## Lattice parameter a and Fermi velocity of crystals of space group P4/mmm that contain nitrogen

The table below lists the lattice parameter a and Fermi velocity of 8 crystals of space group P4/mmm that contain nitrogen, all calculated with LDA in the unnamed code.

```
crystal  a (Å)  mean Fermi velocity (×10⁵ m/s)
Hf2CN     3.20                           9.078
Zr2CN     3.24                           8.022
HfTiN2    3.07                           7.812
ZrTiN2    3.10                           7.633
ScTiN2    3.04                           6.754
Ti2CN     2.98                           6.155
TiMoN2    2.98                           5.759
TiInN2    3.09                           4.522
```

In Ti2CN 2.98 Å, Zr2CN 3.24 Å, Hf2CN 3.20 Å a single element steps down its group while the rest stays the same. The lattice parameter a does not follow a single direction along this series. Most crystals with a larger lattice parameter a also show a higher Fermi velocity, but this holds as a tendency rather than a rule. An example that breaks the trend is TiInN2, which has a larger lattice parameter a than ScTiN2 (3.09 Å and 3.04 Å) but a Fermi velocity that is lower (4.522 ×10⁵ m/s and 6.754 ×10⁵ m/s). A similar lattice parameter a does not mean a similar Fermi velocity. ZrTiN2 and TiInN2 have 3.10 Å and 3.09 Å for the lattice parameter a, but 7.633 ×10⁵ m/s and 4.522 ×10⁵ m/s for the Fermi velocity. If we split the table into the 3 crystals that contain carbon and the rest, the mean lattice parameter a comes out at 3.14 Å and 3.06 Å respectively.